Surface energy, density of states near the Fermi level and work function of films with (100) faces that contain molybdenum

Below are 7 films with (100) faces that contain molybdenum with their surface energy, density of states near the Fermi level and work function. I computed every value in VASP at the r2SCAN level.

```
crystal	crystal structure	film	surface energy (J/m²)	DOS within 0.2 eV of the Fermi level (states/eV per atom)	work function (eV)
Ni4Mo(100)	I4/m	8.5 Å	3.03	0.973	4.8
NbW2Mo3(100)	C2/m	4.7 Å	4.06	1.183	4.0
W2MoSi6(100)	Fmmm	9.1 Å	2.38	0.437	4.3
Ti3MoSi2C6(100)	C2	4.8 Å	1.64	0.268	4.2
TiMoC(100)	I-4m2	8.5 Å	2.25	0.715	4.0
Ti2Mo3(100)	C2/m	6.3 Å	2.50	1.203	3.4
TaMo2(100)	Fmmm	7.9 Å	3.52	1.015	4.0
```

As a rule, the density of states near the Fermi level is higher where the surface energy is higher, though not in every case. Against this tendency, the density of states near the Fermi level of TaMo2(100) (1.015 states/eV per atom) is lower than that of Ti2Mo3(100) (1.203 states/eV per atom), although TaMo2(100) has a higher surface energy (3.52 J/m² against 2.50 J/m²). In this table Ti2Mo3(100) reaches the highest density of states near the Fermi level, 1.203 states/eV per atom, while Ti3MoSi2C6(100) has the lowest density of states near the Fermi level, 0.268 states/eV per atom.